**Overview of the distance to the site's neighbours and density of states near the Fermi level of point defects in crystals that contain carbon**

For 10 point defects in crystals that contain carbon, I calculated the distance to the site's neighbours and density of states near the Fermi level with r2SCAN as implemented in VASP 6.6.1. The results are collected in the following table.

| crystal | crystal structure | defect | mean distance to neighbours (Å) | DOS within 0.4 eV of the Fermi level (states/eV per atom) |
|---|---|---|---|---|
| Si3C | R-3m | 16.7% P | 2.06 | 0.178 |
| Cr2Mo2CN3 | P3m1 | 12.5% V | 2.07 | 0.425 |
| Nb2SnC | P6_3/mmc | 25% O | 2.16 | 0.476 |
| Ti2C | Fd-3m | 12.5% B | 2.16 | 0.531 |
| Nb2C | CdI2 type | Hf-doped, cell of 27 atoms | 2.26 | 0.442 |
| Zr2TaC | P6_3/mmc | 25% O | 2.31 | 0.761 |
| HfC | I4/mmm | 25% N, +1% biaxial strain in the (001) plane | 2.32 | 0.157 |
| Hf2VC3 | P2/m | 12.5% Sc | 2.34 | 0.296 |
| Ta2Nb3CN4 | P3m1 | Si-doped, cell of 40 atoms | 2.38 | 0.303 |
| NbAlMoC | P-6m2 | 25% Cd | 3.09 | 0.502 |

In this table I see no clear relation between the density of states near the Fermi level and the distance to the site's neighbours. The 4 crystals that contain niobium have a mean distance to the site's neighbours of 2.47 Å, compared with 2.21 Å for the others. The distance to the site's neighbours ranges from 2.06 Å for Si3C with 16.7% P to 3.09 Å for NbAlMoC with 25% Cd.